Point defects in crystals that contain gallium compared by maximum shift of a host atom, density of states near the Fermi level and outward shift of the neighbours

The table below holds calculated values of maximum shift of a host atom, density of states near the Fermi level and outward shift of the neighbours for 8 point defects in crystals that contain gallium. All of them come from r2SCAN runs in VASP 6.6.1.

| crystal | crystal structure | defect | max. shift of a host atom (Å) | DOS within 0.4 eV of the Fermi level (states/eV per atom) | mean outward shift of neighbours (Å) |
|---|---|---|---|---|---|
| AlGa2Sb2P | P3m1 | Sb vacancy (next to 3 Al and 1 Ga), cell of 23 atoms | 0.4 | 0.1 | -0.21 |
| Li2Ga | Cmcm | Ga-on-Li antisite (8-fold site), cell of 36 atoms | 0.1 | 0.2 | -0.01 |
| Ga2Cu | P4/mmm | Cu-on-Ga antisite, cell of 24 atoms | 0.1 | 0.3 | -0.06 |
| GaInTe2 | R-3m | Ga-on-Te antisite, cell of 28 atoms | 0.2 | 0.3 | -0.19 |
| GaCuS2 | R-3m | Cu vacancy, cell of 27 atoms | 0.1 | 0.4 | 0.08 |
| Ti2Ga2PtRh | P-6m2 | Ga-on-Ti antisite, cell of 36 atoms | 0.1 | 0.6 | 0.01 |
| GaRu | CsCl type | Ru vacancy, cell of 31 atoms | 0.0 | 0.7 | -0.01 |
| Nb6AlGa | Pm-3 | Nb-on-Ga antisite, cell of 32 atoms | 0.0 | 1.1 | 0.02 |

- In most pairs of crystals, the one with the larger maximum shift of a host atom has the lower density of states near the Fermi level.
- The Ga-on-Te antisite in GaInTe2 and the Ga-on-Li antisite in Li2Ga go against this tendency: the Ga-on-Te antisite in GaInTe2 has the larger maximum shift of a host atom (0.2 Å against 0.1 Å), yet its density of states near the Fermi level is higher (0.3 states/eV per atom against 0.2 states/eV per atom).
- The Sb vacancy in AlGa2Sb2P shows the lowest density of states near the Fermi level, 0.1 states/eV per atom, and the Nb-on-Ga antisite in Nb6AlGa the highest, 1.1 states/eV per atom.